Table of density and band gap for crystals of space group P321

In this exercise we look at 6 crystals of space group P321. Their density and band gap were calculated with LDA, using VASP, and are listed in the table.

```
crystal         density (g/cm³)  band gap (eV)
TiSiO4                    2.102            3.6
SnSiO4                    3.044            2.2
Ba3TaGa3Si2O14            5.643            3.9
Ba3NbGa3Si2O14            5.189            3.6
Ba3VGa3Si2O14             5.128            1.9
Ta3Pb3Se4S2               9.560            0.0
```

The density and the band gap show no clear relation in this table. Ba3NbGa3Si2O14 and Ba3VGa3Si2O14 have nearly the same density (5.189 g/cm³ and 5.128 g/cm³), but clearly different values of band gap: 3.6 eV and 1.9 eV.

The series Ba3VGa3Si2O14 1.9 eV, Ba3NbGa3Si2O14 3.6 eV, Ba3TaGa3Si2O14 3.9 eV replaces one element by the next in its group, and each step raises the band gap. Ba3TaGa3Si2O14 has the largest band gap in the table, 3.9 eV, and Ta3Pb3Se4S2 the smallest, 0.0 eV. Compared with measurement, band gaps from LDA are usually too small.